**Calculated band gap and effective electron mass of crystals that contain lithium**

The band gap and effective electron mass given here for 17 crystals that contain lithium come from LDA calculations in Quantum ESPRESSO 7.5. The crystal structures were relaxed beforehand with PBEsol. Mean atomic masses follow from the formulas, not from the calculations.

| crystal | band gap (eV) | mean atomic mass (u) | electron mass (mₑ) |
|---|---|---|---|
| Cs2LiYCl6 (Fm-3m) | 4.7 | 57 | 1.201 |
| LiF (rock salt) | 9.0 | 13 | 0.917 |
| Li2TaSbO6 (R3) | 3.1 | 41 | 0.709 |
| Li2TaNbO6 (R-3) | 2.8 | 38 | 0.606 |
| Li3Al2GaO6 (C2/m) | 5.2 | 20 | 0.543 |
| NaLiSi4N6 (Cm) | 4.5 | 19 | 0.493 |
| LiAlO2 (P4_12_12) | 4.6 | 16 | 0.481 |
| CsRbLiInCl6 (F-43m) | 2.7 | 55 | 0.472 |
| Li3AlGa2O6 (C2/m) | 4.5 | 24 | 0.469 |
| Li5BrCl4 (Immm) | 5.4 | 26 | 0.435 |
| Li3P (P6/mmm) | 0.9 | 13 | 0.382 |
| Li9P2N (R-3m) | 0.9 | 12 | 0.374 |
| Li3N (P6/mmm) | 1.1 | 9 | 0.364 |
| LiAlC (P6_3/mmc) | 1.9 | 15 | 0.322 |
| LiGaC (P6_3/mmc) | 1.1 | 30 | 0.259 |
| KLiTe (P4/nmm) | 2.3 | 58 | 0.231 |
| LiBC (P6_3/mmc) | 0.8 | 10 | 0.178 |

Band gap and effective electron mass tend to rise together: a larger band gap mostly means a larger effective electron mass. Against this, Li5BrCl4 has a larger band gap than Li2TaSbO6 (5.4 eV against 3.1 eV) but a smaller effective electron mass (0.435 mₑ against 0.709 mₑ). Some of these crystals exist only on paper, and calculations of this kind do not show whether all of them can be made.